Listed here are 13 sheets that contain selenium with their effective hole mass, mean nearest-neighbour distance, effective electron mass and layer spacing, calculated with LDA in CP2K.

```
crystal        form  hole mass (mₑ)  mean nearest-neighbour distance (Å)  electron mass (mₑ)  layer spacing (Å)
MoSe2      4 layers            0.81                               2.5106                0.56             6.3684
Al2SeS     3 layers            4.94                               2.3622                0.47             7.9526
AlSe       3 layers            1.02                               2.4394                0.40             5.3504
SnSeS      5 layers            1.14                               2.6141                0.34             5.7489
SnSe2      2 layers            0.29                               2.6935                0.29             5.8568
Ga4Se3S    2 layers            2.41                               2.3908                0.17             7.8191
InSbSe3    2 layers            0.40                               2.7445                0.16             9.1244
InSe       2 layers            2.35                               2.6261                0.14             8.2415
Ga2TeSe    2 layers            1.27                               2.4786                0.13             8.0367
GaInSe2    2 layers            1.89                               2.5364                0.13             8.0960
GaSe       3 layers            1.75                               2.4275                0.12             7.9070
Sb2Te2Se   2 layers            0.19                               2.9388                0.09             9.6740
BiSbTeSe2  2 layers            0.26                               2.8714                0.09             9.4682
```

The effective hole mass ranges from 0.19 mₑ for Sb2Te2Se to 4.94 mₑ for Al2SeS. In general, a larger mean nearest-neighbour distance goes with a smaller effective hole mass, with some exceptions.

An exception is InSe. Its mean nearest-neighbour distance is larger than that of AlSe (2.6261 Å against 2.4394 Å), but its effective hole mass is larger: 2.35 mₑ against 1.02 mₑ. The mean effective hole mass is 2.83 mₑ over the 3 crystals that contain sulfur and 1.02 mₑ over the remaining ones.